Below are 10 crystals that contain bismuth with their effective hole mass, Poisson's ratio and elastic constant C33, as calculated in VASP with PBE.

```
crystal             hole mass (mₑ)  Poisson's ratio  C33 (GPa)
RbLi6BiO6 (R-3m)               1.7           0.2502      171.4
GaBiO3 (P6_3/mmc)              1.3           0.3578      196.8
Li3Bi (P6_3/mmc)               0.2           0.1779       65.1
TaSn2BiO6 (R-3)                0.6           0.2896       86.0
ScGa2BiO6 (R3)                 2.4           0.3089      184.5
ScAlBi2O6 (P-6m2)              1.5           0.3570      213.9
SnPbBi2O6 (R-3)                1.2           0.2779      100.2
BaMg2Bi2 (P-3m1)               0.1           0.2322       57.3
Sc2AlBiO6 (R-3)                2.5           0.2858      209.5
Ca6BiPCl6 (P4/mmm)             0.4           0.2305       78.7
```

GaBiO3 comes out with the highest Poisson's ratio, at 0.3578, while Li3Bi has the lowest Poisson's ratio, at 0.1779. On the whole, the Poisson's ratio and the elastic constant C33 go up together: a higher Poisson's ratio tends to come with a higher elastic constant C33. TaSn2BiO6 and RbLi6BiO6 do not follow this. The Poisson's ratio of TaSn2BiO6 is higher (0.2896 versus 0.2502), but its elastic constant C33 of 86.0 GPa is lower than the 171.4 GPa of RbLi6BiO6.